**Calculated defect formation energy and maximum shift of a host atom for point defects in crystals that contain niobium**

The table lists the defect formation energy and maximum shift of a host atom of 17 point defects in crystals that contain niobium. We calculate all values with PBE in the unnamed code.

```
crystal     crystal structure                                                                      defect  defect formation energy (eV)  max. shift of a host atom (Å)
HfNbW2C3                  R3m                                            C interstitial, cell of 29 atoms                         -0.13                           0.13
Nb2V2CN3                   Cm                          N vacancy (next to 2 Nb and 4 V), cell of 31 atoms                          1.19                           0.13
Zr2NbMoC4                C2/m                   C vacancy (next to 2 Mo, 1 Nb and 3 Zr), cell of 31 atoms                         -0.11                           0.19
NbN                   WC type  N interstitial, −0.5% biaxial strain in the (0001) plane, cell of 37 atoms                          6.41                           0.63
TaNbC                    P2/m                                            C interstitial, cell of 25 atoms                         -0.76                           0.12
Zr2Hf2NbN5                R3m                         N vacancy (next to 3 Nb and 3 Zr), cell of 39 atoms                          2.17                           0.04
Na2TaNbO6                  R3                                                Nb vacancy, cell of 39 atoms                         16.88                           0.30
LaYNb2O8                   C2                                           Nb interstitial, cell of 25 atoms                          2.83                           0.28
Nb2CN                    Pmm2                                            H interstitial, cell of 33 atoms                          0.09                           0.05
Nb2W                    P-3m1         W vacancy, +1% biaxial strain in the (0001) plane, cell of 26 atoms                          3.79                           0.07
NbP                    I4_1md                                          P-on-Nb antisite, cell of 36 atoms                          6.19                           0.06
BaSrNb2O6              P4/mmm                                   O vacancy (6-fold site), cell of 29 atoms                          6.01                           0.07
NbVN2                    Pmm2                                            O interstitial, cell of 33 atoms                          2.92                           0.68
Ba2NbFeO6                Amm2                                           Nb interstitial, cell of 31 atoms                          0.31                           2.96
TaNbP2O10                P4mm                                   O vacancy (site 3 of 4), cell of 27 atoms                          6.66                           0.23
Zr3NbO8                  Pmm2                                   O vacancy (site 3 of 6), cell of 23 atoms                          5.00                           0.33
NbReMoS6                    –                  S vacancy (next to 2 Mo and 1 Nb), sheet, cell of 26 atoms                          2.66                           0.07
```

At 2.96 Å, the maximum shift of a host atom of the Nb interstitial in Ba2NbFeO6 is the largest maximum shift of a host atom in the table. The smallest maximum shift of a host atom belongs to the N vacancy in Zr2Hf2NbN5, with 0.04 Å. The defect formation energy does not follow the maximum shift of a host atom in any clear way here. These energies describe neutral defects, with atoms exchanged with the pure elements.